We calculated effective hole mass and effective electron mass for 8 crystals of four elements with rSCAN, using GPAW. The table gives the results. The crystal structures were relaxed beforehand with PBE.

<table>
<tr><th>crystal</th><th>structure</th><th>hole mass (mₑ)</th><th>electron mass (mₑ)</th></tr>
<tr><td>AlGa4InAs6</td><td>C222</td><td>0.108</td><td>0.044</td></tr>
<tr><td>AlIn2As2P</td><td>Cm</td><td>0.147</td><td>0.066</td></tr>
<tr><td>AlGaSbP</td><td>Pmm2</td><td>0.180</td><td>0.161</td></tr>
<tr><td>GaAuAsCl</td><td>I2_12_12_1</td><td>0.349</td><td>0.121</td></tr>
<tr><td>TaCu3SeS3</td><td>R3m</td><td>0.795</td><td>1.184</td></tr>
<tr><td>Al2CuAgS4</td><td>I-4</td><td>1.051</td><td>0.230</td></tr>
<tr><td>Cd2SeSO8</td><td>Amm2</td><td>1.738</td><td>0.418</td></tr>
<tr><td>CsKTeCl6</td><td>F-43m</td><td>2.400</td><td>0.690</td></tr>
</table>

TaCu3SeS3 has the largest effective electron mass in the table, 1.184 mₑ. The smallest effective electron mass, 0.044 mₑ, belongs to AlGa4InAs6. Crystals with a larger effective hole mass mostly have a larger effective electron mass. Cd2SeSO8 departs from this. Its effective hole mass is larger than that of TaCu3SeS3 (1.738 mₑ against 0.795 mₑ), yet its effective electron mass is smaller (0.418 mₑ against 1.184 mₑ). Averaged over the 4 crystals that contain aluminium, the effective electron mass is 0.125 mₑ. For the rest it is 0.603 mₑ.